### Crystals that contain zirconium: density and volume per atom

Below are the density and volume per atom of 7 crystals that contain zirconium. The calculations used CHGNet 0.3.0 as implemented in the chgnet package. Mean atomic masses need no calculation of the kind above. They are read off the chemical formula.

```
crystal            mean atomic mass (u)  density (g/cm³)  volume per atom (Å³)
LiZr2Hf (Pmm2)                       92             7.04                21.694
Zr3Si (P4_2/n)                       75             6.03                20.765
ZrHfC2 (P4/mmm)                      73             9.46                12.890
BaZrNi10 (P6/mmm)                    68             8.11                13.912
Zr4WC5 (R-3m)                        61             8.06                12.536
ZrWO5 (Pm)                           51             5.89                14.293
ZrTi2MoN4 (R3m)                      42             6.75                10.419
```

Of all entries, LiZr2Hf has the largest volume per atom (21.694 Å³) and ZrTi2MoN4 the smallest volume per atom (10.419 Å³). Compared pair by pair, the crystal whose mean atomic mass is higher usually has the larger volume per atom too. The tendency does not hold for ZrHfC2 and ZrWO5. Although ZrHfC2 has a higher mean atomic mass (73 u against 51 u), its volume per atom of 12.890 Å³ is smaller than the 14.293 Å³ of ZrWO5.